## Point defects in crystals that contain tin: calculated defect formation energy, outward shift of the neighbours, maximum shift of a host atom and maximum gap near the Fermi level

The following table reports calculated defect formation energy, outward shift of the neighbours, maximum shift of a host atom and maximum gap near the Fermi level for 7 point defects in crystals that contain tin, obtained with r2SCAN in VASP.

<table>
<tr><th>crystal</th><th>crystal structure</th><th>defect</th><th>defect formation energy (eV)</th><th>mean outward shift of neighbours (Å)</th><th>max. shift of a host atom (Å)</th><th>max. gap near the Fermi level (eV)</th></tr>
<tr><td>GeSnSeS</td><td>R3m</td><td>Se-on-S antisite, cell of 28 atoms</td><td>0.0</td><td>0.045</td><td>0.1</td><td>0.38</td></tr>
<tr><td>Al2SnPbO6</td><td>R3</td><td>Al vacancy (site 2 of 2), cell of 39 atoms</td><td>7.8</td><td>0.213</td><td>0.5</td><td>1.22</td></tr>
<tr><td>ZrTiPt2Sn2</td><td>R3m</td><td>Sn vacancy (4-fold site), cell of 23 atoms</td><td>4.2</td><td>0.018</td><td>0.1</td><td>0.47</td></tr>
<tr><td>SnSiO4</td><td>Pc</td><td>O vacancy (site 3 of 4), cell of 23 atoms</td><td>3.7</td><td>-0.134</td><td>0.5</td><td>3.67</td></tr>
<tr><td>ZnSnO3</td><td>R32</td><td>Sn vacancy, cell of 39 atoms</td><td>10.6</td><td>0.170</td><td>0.3</td><td>1.72</td></tr>
<tr><td>NaSnP</td><td>P6_3mc</td><td>Sn-on-Na antisite, cell of 24 atoms</td><td>2.2</td><td>-0.079</td><td>0.1</td><td>0.64</td></tr>
<tr><td>Si7SnC8</td><td>Pm</td><td>Si vacancy (site 1 of 7), cell of 31 atoms</td><td>7.4</td><td>0.232</td><td>0.3</td><td>1.20</td></tr>
</table>

With a maximum gap near the Fermi level of 3.67 eV, the O vacancy in SnSiO4 stands at the upper end of the range, while the Se-on-S antisite in GeSnSeS, at 0.38 eV, marks the lower end. A larger maximum shift of a host atom is, for most of the crystals, accompanied by a larger maximum gap near the Fermi level. Comparing the Al vacancy in Al2SnPbO6 and the Sn vacancy in ZnSnO3 shows a deviation from this behaviour, since the Al vacancy in Al2SnPbO6 combines a larger maximum shift of a host atom (0.5 Å against 0.3 Å) with a maximum gap near the Fermi level that is smaller (1.22 eV against 1.72 eV). The 3 crystals that contain oxygen have a mean maximum gap near the Fermi level of 2.20 eV, compared with 0.67 eV for the remaining crystals. The defects are neutral, and their energies refer to atoms exchanged with the pure elements.